Each row below is one of 7 crystals that contain carbon, with its density and Fermi velocity as calculated by VASP using PBEsol.

| crystal | density (g/cm³) | mean Fermi velocity (×10⁵ m/s) |
|---|---|---|
| TiVC2 (R-3m) | 5.5 | 4.21 |
| ZrMoCN (P3m1) | 7.8 | 3.28 |
| CeBC (I4mm) | 5.9 | 2.12 |
| CoSiC (half-Heusler) | 5.4 | 5.17 |
| HfVCN (P3m1) | 10.5 | 4.38 |
| TiMoC2 (R-3m) | 7.0 | 5.40 |
| Cr2C (CdI2 type) | 6.7 | 3.79 |

We see no clear connection between Fermi velocity and density across these crystals.